The volume per atom and formation energy of 13 crystals of space group P-62m are given below. Each value is a calculated result. The calculations used MACE-MPA-0 in MACE 0.3.16.

```
crystal	volume per atom (Å³)	formation energy (eV/atom)
La10Si3Ge3	29.331	-0.643
YMgTl	25.812	-0.350
Hf3Bi2S3	23.823	-0.828
SiGe5	22.995	0.006
Hf3Sb2S3	22.460	-0.971
Zr6FeTe2	21.159	-0.539
Hf3As2S3	20.132	-1.100
TaAs	19.991	0.130
FePtSb	17.137	0.097
HfRhGe	16.633	-0.897
Pt6Si2Ge	15.149	-0.510
HfRuB	13.208	-0.743
Ta2CrN3	10.744	-0.765
```

La10Si3Ge3 has the largest volume per atom in the table, at 29.331 Å³. Ta2CrN3 has the smallest, at 10.744 Å³. No clear link between the volume per atom and the formation energy appears in this table. Only one element differs along Hf3As2S3 20.132 Å³, Hf3Sb2S3 22.460 Å³, Hf3Bi2S3 23.823 Å³. It moves down the periodic table within its group. The volume per atom goes up each time.